## Computed distance to the site's neighbours and change in volume per atom of point defects in crystals that contain carbon

This table holds 14 point defects in crystals that contain carbon. Its columns give the distance to the site's neighbours and change in volume per atom. All values came from PBE calculations in CP2K.

| crystal | crystal structure | defect | mean distance to neighbours (Å) | change in volume (%) |
|---|---|---|---|---|
| Ti3Mo3Si2C4 | P3m1 | 16.7% Hf | 2.2012 | 1.7 |
| Si4Ge3Sn2C3 | P3m1 | 16.7% N | 1.8283 | 0.9 |
| Si7C | P-4m2 | P-doped, cell of 32 atoms | 2.4005 | 3.2 |
| LuNi2B2C | I4/mmm | 10% Al | 2.2087 | 1.6 |
| Si2GeC | Pmn2_1 | 12.5% P | 2.3042 | 4.2 |
| TiTaSi2C4 | P3m1 | 25% P | 1.8951 | −0.8 |
| TaNbC | P2/m | 25% Cl, +1% biaxial strain in the (001) plane | 2.3479 | 3.7 |
| HfNb3Al2C2 | P3m1 | 25% Ga | 3.0206 | −0.2 |
| Si3Ge2Sn2C3 | R3m | 12.5% In | 2.4876 | 1.1 |
| LaC2 | I4/mmm | Ce-doped, cell of 24 atoms | 2.7693 | −1.4 |
| Si2C | P-3m1 | As-doped, cell of 24 atoms | 2.3564 | 3.9 |
| Ti2InC | P6_3/mmc | 25% Ag | 3.0545 | −1.5 |
| Ti2TaSiC2 | P-6m2 | 25% W | 2.1920 | −0.1 |
| Nb3W3C5 | Cm | 6.67% B | 2.2129 | 0.4 |

Knowing the distance to the site's neighbours did not help to predict the change in volume per atom here. The two were not clearly related. The 8 crystals that contain silicon had a mean distance to the site's neighbours of 2.2082 Å. The others averaged 2.6023 Å.